We calculate the maximum gap near the Fermi level and distance to the site's neighbours of 6 point defects in crystals that contain boron with PBEsol, using Quantum ESPRESSO 7.5, and collect the results in the table below.

| crystal | crystal structure | defect | max. gap near the Fermi level (eV) | mean distance to neighbours (Å) |
|---|---|---|---|---|
| Al3B4N7 | R3m | 4.76% C | 2.520 | 1.54 |
| Al3B5N8 | Cm | C-doped, cell of 32 atoms | 1.731 | 1.59 |
| Al3BN4 | P-42m | Si-doped, +2.4% biaxial strain in the (001) plane, cell of 32 atoms | 2.328 | 1.74 |
| AlBPN | R3m | Si-doped, cell of 28 atoms | 0.809 | 1.95 |
| B4SbAs3 | Cm | 16.7% Si | 0.616 | 2.04 |
| BSb | zinc blende | Ga-doped, cell of 54 atoms | 0.589 | 2.48 |

The distance to the site's neighbours is largest for Ga-doped BSb, at 2.48 Å, and smallest for Al3B4N7 with 4.76% C, at 1.54 Å. Crystals with a larger maximum gap near the Fermi level mostly have a smaller distance to the site's neighbours. A comparison of Si-doped Al3BN4 and C-doped Al3B5N8 runs against this tendency. Si-doped Al3BN4 has the larger maximum gap near the Fermi level of the two (2.328 eV against 1.731 eV), while its distance to the site's neighbours (1.74 Å) is larger than that of C-doped Al3B5N8 (1.59 Å).